For each of 10 crystals that contain niobium, the density, formation energy, minimum optical phonon frequency and volume per atom were calculated using revPBE as implemented in SIESTA 5.4.2, and the results are collected in the following table.

| crystal | structure | density (g/cm³) | formation energy (eV/atom) | min. optical phonon at Γ (cm⁻¹) | volume per atom (Å³) |
|---|---|---|---|---|---|
| TaNbN2 | Imm2 | 11.341 | -1.2083 | 187.0 | 11.1 |
| Hf3NbO8 | I-42m | 9.114 | -3.1373 | -44.9 | 11.5 |
| Ta2NbC3 | P-6 | 10.974 | -0.1610 | 88.8 | 12.4 |
| Na2LiNbO4 | P-6m2 | 3.219 | -1.8054 | -93.3 | 13.5 |
| TaNbP2 | Imm2 | 8.654 | -0.9702 | 152.7 | 16.1 |
| NbRe2 | CdI2 type | 15.821 | 0.1226 | 21.1 | 16.3 |
| Ta2NbP3 | P-6 | 8.289 | -0.3988 | 33.8 | 18.3 |
| Ta2Nb | CdI2 type | 13.186 | 0.2658 | -39.2 | 19.1 |
| TaNbSb2 | Imm2 | 9.777 | 0.0236 | 97.1 | 22.0 |
| HfNb2O6 | C222 | 3.498 | -2.5205 | 38.7 | 24.3 |

TaNbN2 shows the highest minimum optical phonon frequency of all entries, 187.0 cm⁻¹. At the other end of the range lies Na2LiNbO4, with -93.3 cm⁻¹. The minimum optical phonon frequency and the density do not appear to be correlated in any obvious way for these crystals. Averaged over the 3 crystals that contain oxygen, the minimum optical phonon frequency is -33.2 cm⁻¹. For the other crystals the average is 77.3 cm⁻¹. With revPBE, volumes typically come out slightly larger than in experiment, and densities therefore slightly smaller. The table follows the usual convention of reporting imaginary phonon frequencies as negative values. A structure with such a frequency is not stable in this form.